Point defects in crystals that contain silicon and their maximum atomic spin moment and gap between filled and empty levels

Below you'll find maximum atomic spin moment and gap between filled and empty levels for 8 point defects in crystals that contain silicon. These are calculated values. I used SIESTA with WC. Before these runs, the structures were relaxed with a different method, PBEsol.

```
crystal    crystal structure                                      defect  max. spin moment of an atom (μB)  gap between filled and empty levels (eV)
ZrHfSi2O8              I-4m2  Si vacancy (site 1 of 2), cell of 35 atoms                             0.813                                     0.000
SnSiO4                C222_1                   N-doped, cell of 24 atoms                             0.758                                     1.117
Zr2SiGeO8                I-4  Zr vacancy (site 2 of 2), cell of 23 atoms                             0.727                                     0.000
HfSi3O8                 C2/m                                     6.25% N                             0.613                                     0.643
Si2GeN4               P2_1/m                  Se-doped, cell of 28 atoms                             0.338                                     0.054
Si2N2O                Cmc2_1                  Sb-doped, cell of 30 atoms                             0.311                                     0.469
Si3N4                   P31c                  Sb-doped, cell of 28 atoms                             0.296                                     0.098
Si5Ge6Sn                  Cm  Ge vacancy (site 4 of 6), cell of 35 atoms                             0.014                                     0.000
```

I split the table. The 3 crystals that contain germanium average 0.018 eV in gap between filled and empty levels. The remaining ones average 0.465 eV. Maximum atomic spin moment and gap between filled and empty levels don't seem related here. Neither one tells you much about the other.